Calculations with optB86b-vdW in VASP give the electron affinity and minimum direct gap for each of the 7 sheets that contain tellurium in the table.

```
crystal            form  electron affinity (eV)  minimum direct gap (eV)
BiSbTe3    single layer                   4.493                     1.04
BiSbTeSe2  single layer                   4.880                     1.22
SnTe       single layer                   3.526                     0.67
GeBi2Te4   single layer                   4.322                     1.17
WTe2           3 layers                   3.865                     1.05
InBiTeSe2  single layer                   5.014                     0.42
Sc2Te2Se   single layer                   5.091                     0.94
```

The largest electron affinity belongs to Sc2Te2Se, at 5.091 eV. The smallest electron affinity belongs to SnTe, at 3.526 eV. The minimum direct gap does not rise or fall with the electron affinity in any consistent manner here. Averaged over the 3 crystals that contain selenium, the electron affinity comes to 4.995 eV, compared with 4.051 eV for the rest.